VASP 6.6.1 was used with PBEsol to calculate elastic constant C33 and refractive index at 193 nm. The calculations cover 7 crystals of two elements. The table below gives the results.

```
crystal,structure,C33 (GPa),refractive index at 193 nm
WSi2,P6_222,438.89,2.374
TiO2,I4_1/amd,192.17,2.320
MoSi2,P6_222,442.19,2.164
PbO2,rutile,262.31,2.095
In2O3,R-3c,209.68,2.002
Ga2Mo3,P4/mbm,310.95,1.504
AgPt,P4/mmm,230.28,1.342
```

Knowing the refractive index at 193 nm of a crystal in this table says little about its elastic constant C33. For WSi2, the refractive index at 193 nm is 2.374. No other crystal in the table reaches this value. At the other end, AgPt has the lowest refractive index at 193 nm, 1.342.